**Values of minimum optical phonon frequency, volume per atom, density and maximum zone-centre phonon frequency without LO shift obtained for crystals of space group Fmm2**

The following table contains the minimum optical phonon frequency, volume per atom, density and maximum zone-centre phonon frequency without LO shift of 10 crystals of space group Fmm2. These values were obtained by calculation with SevenNet-l3i5, run in SevenNet 0.13.0.

| crystal | min. optical phonon at Γ (cm⁻¹) | volume per atom (Å³) | density (g/cm³) | max. phonon at Γ, no LO shift (cm⁻¹) |
|---|---|---|---|---|
| Ga2In2Te3Se | -25.16 | 30.663 | 5.624 | 227 |
| Li2ZnGeSe2S2 | 72.22 | 22.018 | 3.525 | 376 |
| TiVMn2B2 | -150.32 | 9.909 | 6.433 | 742 |
| Si3Sn | 134.66 | 24.992 | 3.371 | 433 |
| Li2Au2Sn2Sb3As | 13.64 | 26.793 | 6.727 | 241 |
| Al3Cu2Rh | -57.81 | 14.136 | 6.088 | 361 |
| ZnAg2GeSe2S2 | 39.49 | 23.880 | 5.005 | 310 |
| Al3CoCu2 | 49.05 | 13.435 | 5.500 | 409 |
| Au12Pb3Sb | 16.85 | 21.912 | 14.716 | 143 |
| K2Sr8Si3S5 | 26.64 | 29.784 | 3.171 | 396 |

The density ranged from 3.171 g/cm³ for K2Sr8Si3S5 to 14.716 g/cm³ for Au12Pb3Sb. On the whole, where the density was higher, the minimum optical phonon frequency was lower. This tendency did not hold for Au12Pb3Sb and Al3Cu2Rh. Although Au12Pb3Sb had the higher density (14.716 g/cm³ against 6.088 g/cm³), its minimum optical phonon frequency of 16.85 cm⁻¹ was higher than the -57.81 cm⁻¹ of Al3Cu2Rh. The 3 crystals that contain sulfur had a mean density of 3.900 g/cm³, compared with 6.923 g/cm³ for the others. In the table of phonon frequencies, a negative value stood for an imaginary frequency, which meant that the structure was not stable in this form.